Below are the Debye temperature and bulk modulus of 9 crystals of space group Cmc2_1. The values are results of PET-MAD-S 1.6 calculations carried out with UPET 0.3.1.

<table>
<tr><th>crystal</th><th>elastic Debye temperature (K)</th><th>bulk modulus (GPa)</th></tr>
<tr><td>CsKSe3</td><td>154.00</td><td>15.14</td></tr>
<tr><td>Si3Ge2C</td><td>562.07</td><td>110.08</td></tr>
<tr><td>Li2La2Si2Ge</td><td>347.65</td><td>60.76</td></tr>
<tr><td>GeSn3C2</td><td>351.16</td><td>93.23</td></tr>
<tr><td>Mg3Se2S</td><td>283.17</td><td>50.62</td></tr>
<tr><td>ZrW2N3</td><td>541.71</td><td>295.50</td></tr>
<tr><td>SrZnF4</td><td>345.22</td><td>71.98</td></tr>
<tr><td>WAs2</td><td>398.61</td><td>150.01</td></tr>
<tr><td>BaSrSi2N4</td><td>351.65</td><td>103.60</td></tr>
</table>

The Debye temperature and the bulk modulus tend to increase together: crystals with a higher Debye temperature mostly have a higher bulk modulus. This does not hold for Si3Ge2C and ZrW2N3: Si3Ge2C has the higher Debye temperature of the two, 562.07 K compared with 541.71 K, while its bulk modulus of 110.08 GPa is lower than the 295.50 GPa of ZrW2N3. The bulk modulus ranges from 15.14 GPa for CsKSe3 to 295.50 GPa for ZrW2N3.